# Comparing crystals of space group P-3m1 by density, minimum direct gap, mean nearest-neighbour distance and effective electron mass

The following table holds results for 7 crystals of space group P-3m1, namely their density, minimum direct gap, mean nearest-neighbour distance and effective electron mass. These were computed with rSCAN in VASP.

| crystal | density (g/cm³) | minimum direct gap (eV) | mean nearest-neighbour distance (Å) | electron mass (mₑ) |
|---|---|---|---|---|
| La2SO2 | 5.8 | 3.568 | 2.539 | 0.98 |
| Zr2HfO6 | 7.8 | 4.216 | 2.184 | 0.95 |
| Rb2PdC2 | 3.8 | 1.687 | 2.165 | 0.45 |
| ZnCd2F6 | 6.1 | 4.148 | 2.207 | 0.40 |
| K2PdC2 | 2.9 | 1.563 | 2.102 | 0.39 |
| YSc2N3 | 4.9 | 1.111 | 2.303 | 0.22 |
| YIn2N3 | 7.5 | 1.406 | 2.363 | 0.15 |

The minimum direct gap ranges from 1.111 eV for YSc2N3 to 4.216 eV for Zr2HfO6. The effective electron mass mostly follows the minimum direct gap, so that a larger minimum direct gap tends to come with a larger effective electron mass. One exception is Zr2HfO6 compared with La2SO2: its minimum direct gap is larger, 4.216 eV against 3.568 eV, but its effective electron mass of 0.95 mₑ is smaller than the 0.98 mₑ of La2SO2. Compare Zr2HfO6 and ZnCd2F6: the minimum direct gap is nearly equal (4.216 eV and 4.148 eV), yet the effective electron mass differs clearly (0.95 mₑ and 0.40 mₑ).